**Band gaps of crystals of space group Fm-3m that contain chlorine**

Using Quantum ESPRESSO 7.5 at the PBE level, the band gaps were computed for 17 crystals of space group Fm-3m that contain chlorine, and the table below reports them. Before these calculations, the crystal structures had been relaxed with a different method, PBEsol. While the other values are calculated, the mean atomic mass is simply obtained from the chemical formula.

| crystal | mean atomic mass (u) | band gap (eV) |
|---|---|---|
| Li3WCl6 | 42 | 0.0 |
| Cs2VPbCl6 | 74 | 0.8 |
| ZrNbCl6 | 50 | 0.0 |
| Cs2InAgCl6 | 70 | 0.9 |
| Na2TiCl6 | 34 | 2.0 |
| Rb2InAgCl6 | 61 | 0.9 |
| K2TiCl6 | 38 | 2.1 |
| Cs2LiBiCl6 | 69 | 3.6 |
| Cs2LiYCl6 | 57 | 4.9 |
| Rb2TlBiCl6 | 80 | 1.8 |
| K2AgSbCl6 | 52 | 1.2 |
| K2InAgCl6 | 51 | 0.9 |
| ZrTaCl6 | 61 | 0.0 |
| Cs2TeCl6 | 67 | 2.6 |
| Rb2ScTlCl6 | 63 | 3.2 |
| Rb2TlSbCl6 | 71 | 1.3 |
| Cs2RuCl6 | 64 | 0.0 |

Within this set of crystals, the band gap does not depend on the mean atomic mass in any evident manner. Although the mean atomic mass of Cs2InAgCl6 (70 u) is close to that of Cs2LiBiCl6 (69 u), their band gap differs clearly, at 0.9 eV against 3.6 eV. The 3 crystals that contain lithium have a mean band gap of 2.8 eV, while the remaining crystals average 1.3 eV.

Whether every crystal listed here can actually be made is not something these calculations reveal, and some are known only as hypothetical structures.